## Table of minimum optical phonon frequency, Debye temperature and elastic constant C44 for crystals of space group I-4m2

The minimum optical phonon frequency, Debye temperature and elastic constant C44 in the following table are calculated values. They were obtained with PBEsol in Quantum ESPRESSO 7.5 for 8 crystals of space group I-4m2.

```
crystal    min. optical phonon at Γ (cm⁻¹)  elastic Debye temperature (K)  C44 (GPa)
Zn3Hg2Te5                            16.93                          179.0       25.6
AlGa2Sb2P                            53.53                          302.4       42.0
GaB2P3                              131.94                          717.0      113.2
InB2P3                               83.86                          554.7       80.8
AlGa2SbP2                            63.10                          363.4       51.0
GaIn2P3                              62.33                          328.4       48.3
CdHg4Te5                             18.95                          139.6       20.0
Al2InAs2N                            54.13                          336.4       38.9
```

If you compare the minimum optical phonon frequency and the Debye temperature column, you will see that a higher minimum optical phonon frequency mostly goes with a higher Debye temperature. One exception is GaIn2P3, whose minimum optical phonon frequency of 62.33 cm⁻¹ is higher than the 54.13 cm⁻¹ of Al2InAs2N, whilst its Debye temperature, 328.4 K, is lower than 336.4 K. Among the crystals in the table, 5 contain phosphorus. Their mean minimum optical phonon frequency is 78.95 cm⁻¹, compared with 30.00 cm⁻¹ for all others. Of all crystals in the table, GaB2P3 has the highest minimum optical phonon frequency (131.94 cm⁻¹), and Zn3Hg2Te5 has the lowest minimum optical phonon frequency (16.93 cm⁻¹). Calculations of this kind do not tell us whether all of these crystals can be made. Some of them exist only on paper.